### Crystals that contain copper: densities of states near the Fermi level

These 10 crystals that contain copper are listed with their densities of states near the Fermi level, which we calculated with PW91 in GPAW. The crystal structures were relaxed beforehand with PBEsol, a different method from the one used here. The mean atomic mass column comes from the formula alone, not from the calculations.

```
crystal             mean atomic mass (u)  DOS within 0.2 eV of the Fermi level (states/eV per atom)
CoCu (Cm)                             61                                                      0.947
CoCu5AgPt (Pmm2)                      85                                                      0.746
Al2Ni2CuIr (P-4m2)                    71                                                      0.715
Al2Ni2CuPt (P-4m2)                    72                                                      0.611
Al2CoCu (Heusler)                     44                                                      0.512
Al4Ni3Cu2Pt (P3m1)                    61                                                      0.510
Cu5AgPtIr (Pmm2)                     102                                                      0.465
AlNiCuAg (P4mm)                       64                                                      0.384
Al4CuAu (I422)                        61                                                      0.335
Cu3Ag3Sn2 (Pm)                        94                                                      0.287
```

Sorting by density of states near the Fermi level does not put the mean atomic mass in any recognisable order. Whether all of these crystals can be made is not something these calculations show. Some exist only on paper so far.